# Crystals of space group Cm that contain sulfur: Poisson's ratio, band gap, shear modulus and density

Here we have 19 crystals of space group Cm that contain sulfur. For each one, the Poisson's ratio, band gap, shear modulus and density were calculated with PBEsol in the unnamed plane-wave code.

```
crystal,Poisson's ratio,band gap (eV),shear modulus (GPa),density (g/cm³)
Ge3TeSeS,0.219,0.33,32,5.62
Mg2ZnHgTeS3,0.350,1.29,18,4.57
Mg2Cd2Te3S,0.351,1.10,14,4.64
ZnCu2SiSeS3,0.321,1.01,35,4.49
Ge3Sn3Te3Se2S,0.227,0.20,29,6.11
MgCu2SiSe3S,0.341,0.99,26,4.50
Hg4SeS3,0.379,0.00,15,7.74
Ge6Te2Se3S,0.222,0.29,32,5.78
Cu2HgSiTeSeS2,0.341,0.30,25,6.02
Cd2SeS,0.370,0.79,16,5.29
Zn3Ga3SbAs2S3,0.271,0.51,36,4.87
ZnAg2SnSe3S,0.370,0.00,17,5.62
Mg2Cd2TeS3,0.359,0.96,16,4.00
Hg4Se3S,0.377,0.00,14,7.95
Cu2HgSnTeSeS2,0.350,0.00,21,6.29
MgHgS2,0.369,1.06,17,5.03
Cu2HgGeTeSeS2,0.341,0.00,24,6.26
ZnHg3Te2SeS,0.353,0.00,16,7.44
Cu2HgSiSeS3,0.340,0.38,29,5.64
```

Put the shear modulus next to the Poisson's ratio. Where the shear modulus is higher, the Poisson's ratio is mostly lower. Not every pair follows this. For ZnAg2SnSe3S, the shear modulus is 17 GPa, above the 14 GPa of Mg2Cd2Te3S. But the Poisson's ratio of ZnAg2SnSe3S is 0.370, which is higher than the 0.351 of Mg2Cd2Te3S. Likewise for Zn3Ga3SbAs2S3 compared with Ge3TeSeS. The higher shear modulus belongs to Zn3Ga3SbAs2S3, with 36 GPa against 32 GPa. Its Poisson's ratio should then follow the tendency. Instead it is higher, with 0.271 against 0.219 for Ge3TeSeS. One caveat: these calculations say nothing about whether each crystal can be made. Some are only known on paper.